What follows is a table of density and volume per atom for 16 crystals that contain lithium, computed with MACE-MPA-0+D3(BJ) in MACE.

| crystal | structure | density (g/cm³) | volume per atom (Å³) |
|---|---|---|---|
| SrLi2TaNbO7 | P4/mmm | 5.597 | 12.050 |
| Li4Nb4S7O | Cm | 4.548 | 14.601 |
| Na3LiC4 | Pmm2 | 1.618 | 15.898 |
| KLiTa2O6 | R3 | 6.745 | 12.406 |
| LiH | rock salt | 0.889 | 7.419 |
| LiInSi | half-Heusler | 4.256 | 19.488 |
| LiGaTe2 | I-42d | 4.794 | 28.736 |
| Li2BiSbO6 | Amm2 | 4.910 | 14.902 |
| LiScTe4 | P2_1/c | 5.669 | 27.451 |
| NaLiTaNbS6 | R3 | 4.153 | 19.839 |
| LiCuO | I4/mmm | 4.227 | 11.326 |
| Li4I2O | I4/mmm | 3.932 | 17.952 |
| NaLiS2 | P6_3/mmc | 2.125 | 18.370 |
| LiC | Immm | 1.396 | 11.271 |
| Ba2LiReO6 | Fm-3m | 6.901 | 13.567 |
| LiLaO2 | P4/mmm | 5.787 | 12.757 |

The volume per atom is largest for LiGaTe2 (28.736 Å³) and smallest for LiH (7.419 Å³). Knowing the volume per atom of a crystal here tells you little about its density. To get the density, divide the mean atomic mass by the volume per atom. Taking mass in u and volume in Å³, the quotient times 1.6605 gives g/cm³. With a volume per atom of 11.326 Å³, LiCuO is very close to LiC at 11.271 Å³. Even so, the density of LiCuO is 4.227 g/cm³, clearly apart from the 1.396 g/cm³ of LiC.